# Crystals that contain gallium: calculated basal-plane Drude plasma energy, phonon-limited resistivity at 300 K and electron–phonon coupling constant

Listed below are 7 crystals that contain gallium together with their basal-plane Drude plasma energy, phonon-limited resistivity at 300 K and electron–phonon coupling constant. These values were obtained from r2SCAN calculations in the unnamed code.

```
crystal    structure  basal-plane Drude plasma energy (eV)  resistivity from phonons at 300 K (μΩ cm)  electron–phonon coupling λ
AlGa2AsN2       P3m1                                   2.8                                      37.52                       0.241
Ti2GaN           R3m                                   4.2                                      23.36                       0.304
Nb2GaC           R3m                                   5.5                                      20.48                       0.425
V2GaC            R3m                                   4.7                                      19.52                       0.295
GaMo2C           R3m                                   5.8                                      18.58                       0.430
Ta2GaC           R3m                                   6.0                                      16.09                       0.373
AlGaNi2       P4/mmm                                   7.4                                       7.55                       0.352
```

As a rule, though not without exceptions, the crystals with the higher phonon-limited resistivity at 300 K are those with the lower basal-plane Drude plasma energy. This does not hold for Nb2GaC and V2GaC. The phonon-limited resistivity at 300 K is 20.48 μΩ cm for Nb2GaC and 19.52 μΩ cm for V2GaC, whereas the basal-plane Drude plasma energy is 5.5 eV for Nb2GaC and 4.7 eV for V2GaC, so that the basal-plane Drude plasma energy of Nb2GaC is higher.